Maximum shift of a host atom and defect formation energy for a set of point defects in crystals that contain silicon

This table covers 12 point defects in crystals that contain silicon. The maximum shift of a host atom and defect formation energy shown for each were calculated with PET-OMat-S, with UPET 0.3.1 as the code.

```
crystal    crystal structure                                                                      defect  max. shift of a host atom (Å)  defect formation energy (eV)
LaZn3Si2              P6/mmm                                                Si vacancy, cell of 35 atoms                            0.1                          -0.4
Si7Ge5                  P3m1                           Ge-on-Si antisite (site 4 of 7), cell of 48 atoms                            0.0                          -0.1
TiNbMoSi6                 P2                                         Nb-on-Ti antisite, cell of 36 atoms                            0.0                           0.1
SiGe2Pb                 P3m1                 Si-on-Ge antisite (next to 1 Pb and 3 Si), cell of 32 atoms                            0.1                           0.3
ZnSiAs2           I2_12_12_1  Zn-on-Si antisite, −1% biaxial strain in the (100) plane, cell of 32 atoms                            0.1                           0.8
PdPtSi2               Pmn2_1                                  Si vacancy (site 2 of 2), cell of 31 atoms                            0.1                           1.0
FeSi2                 P4/mmm                                            N interstitial, cell of 25 atoms                            0.3                           1.3
Co2NiSi6               P-3m1                        Si vacancy (next to 1 Co and 3 Ni), cell of 35 atoms                            0.1                           1.8
YPt2Si2               P4/nmm                                  Pt vacancy (5-fold site), cell of 29 atoms                            0.3                           3.1
Si5Ge                  I-4m2                                  Si vacancy (site 1 of 3), cell of 29 atoms                            0.4                           3.2
SiC                 wurtzite                                          Si-on-C antisite, cell of 36 atoms                            0.3                           4.5
Mg4SiSnO8               P2/m                                  Mg vacancy (5-fold site), cell of 27 atoms                            0.3                           7.2
```

Broadly speaking, the crystals whose maximum shift of a host atom is larger are also the ones whose defect formation energy is higher. For the Si vacancy in LaZn3Si2 against the Nb-on-Ti antisite in TiNbMoSi6 it works the other way: the larger maximum shift of a host atom belongs to the Si vacancy in LaZn3Si2 (0.1 Å against 0.0 Å), but the defect formation energy of the Si vacancy in LaZn3Si2 is lower (-0.4 eV against 0.1 eV). The Si vacancy in Si5Ge is another exception: its maximum shift of a host atom is larger than that of the Mg vacancy in Mg4SiSnO8 (0.4 Å against 0.3 Å), yet its defect formation energy is lower (3.2 eV against 7.2 eV). The defect formation energy is highest for the Mg vacancy in Mg4SiSnO8 (7.2 eV) and lowest for the Si vacancy in LaZn3Si2 (-0.4 eV). These are neutral defects, and the energies refer to exchange of atoms with the pure elements.